For 13 crystals of the NiAs type, the lattice parameter c and mean nearest-neighbour distance given below were calculated with PBE using Quantum ESPRESSO.

```
crystal  c (Å)  mean nearest-neighbour distance (Å)
InTe     7.689                                 3.16
GeTe     7.296                                 3.03
InSe     7.294                                 2.97
MnTe     6.452                                 2.87
InS      7.076                                 2.86
CdS      6.475                                 2.76
NiPd     8.486                                 2.63
LiCl     6.070                                 2.57
NbS      6.699                                 2.55
TaCu     4.690                                 2.47
NiGe     4.938                                 2.44
MoC      5.710                                 2.21
WN       5.811                                 2.19
```

A larger lattice parameter c tends to go with a larger mean nearest-neighbour distance in this table. NiPd and InSe go against this tendency: NiPd has the larger lattice parameter c (8.486 Å against 7.294 Å), yet its mean nearest-neighbour distance, 2.63 Å, is smaller than that of InSe, 2.97 Å. A second case of this kind involves WN and TaCu. Here WN has the larger lattice parameter c (5.811 Å versus 4.690 Å), and still the mean nearest-neighbour distance of WN, 2.19 Å, is smaller than that of TaCu, 2.47 Å.